Computed minimum direct gap and effective electron mass of crystals of space group Amm2 that contain oxygen

I calculated the minimum direct gap and effective electron mass of 10 crystals of space group Amm2 that contain oxygen with PBE, using CP2K 2026.2, and collected the results in the following table. Before these calculations, all structures had been relaxed with r2SCAN. The mean atomic mass followed from the formula and was therefore not one of the calculated results.

```
crystal,minimum direct gap (eV),electron mass (mₑ),mean atomic mass (u)
TaNb2BiO10,1.63,1.049,52.55
TaNb2VO10,2.01,1.101,41.26
BaTi2SnO6,2.05,0.933,44.78
BaSrTi2O6,2.25,0.640,41.67
Ba2SrTi3O9,2.38,0.688,43.32
MgSiSnO5,2.68,0.361,31.39
Ba3SrSn2O8,2.72,0.371,61.79
ZrHfGe2O6,3.07,0.572,51.10
Ca2NbBiO6,3.19,1.107,47.80
Zr3HfO8,4.31,0.836,48.35
```

The largest effective electron mass in the table was found for Ca2NbBiO6, at 1.107 mₑ, while the smallest effective electron mass was that of MgSiSnO5, at 0.361 mₑ. I looked for a link between minimum direct gap and effective electron mass but found none that was clear in these data.